# Calculated substitution energy and distance to the site's neighbours for rhenium-doped crystals

This table holds calculated substitution energy and distance to the site's neighbours for 13 rhenium-doped crystals. The calculations used MACE-MPA-0 and were run in MACE 0.3.16.

```
crystal   crystal structure                      defect  substitution energy (eV)  mean distance to neighbours (Å)
ZrO2               P4_2/nmc  Re-doped, cell of 48 atoms                      7.45                             1.93
SrTiO3               I4/mcm  Re-doped, cell of 40 atoms                      5.31                             1.98
GaN                wurtzite  Re-doped, cell of 36 atoms                      5.22                             2.03
InP             zinc blende  Re-doped, cell of 32 atoms                      1.66                             2.36
Fe2MoB4                Immm  Re-doped, cell of 35 atoms                      1.36                             2.37
WSBr                  F-43m  Re-doped, cell of 24 atoms                      0.40                             2.37
SiGe            zinc blende  Re-doped, cell of 54 atoms                      3.39                             2.42
Mn2Al                I4/mmm  Re-doped, cell of 27 atoms                      0.09                             2.50
W2MoSi6                C222  Re-doped, cell of 36 atoms                      0.79                             2.62
WMoSi4                   P2  Re-doped, cell of 36 atoms                      0.22                             2.63
WMoSi3Ge               P4mm  Re-doped, cell of 24 atoms                      0.46                             2.63
NbWSi4                 C2/m  Re-doped, cell of 36 atoms                      0.31                             2.63
Nb3Mo13               Pm-3m  Re-doped, cell of 32 atoms                      0.05                             2.74
```

At the top of the substitution energy range is Re-doped ZrO2 with 7.45 eV, and at the bottom is Re-doped Nb3Mo13 with 0.05 eV. Where the substitution energy is higher, the distance to the site's neighbours is mostly smaller. Re-doped WMoSi3Ge does not follow this: its substitution energy is higher than that of Re-doped Mn2Al (0.46 eV against 0.09 eV), yet its distance to the site's neighbours is larger (2.63 Å against 2.50 Å). I treat the defects as neutral and give their energies for atoms exchanged with the pure elements.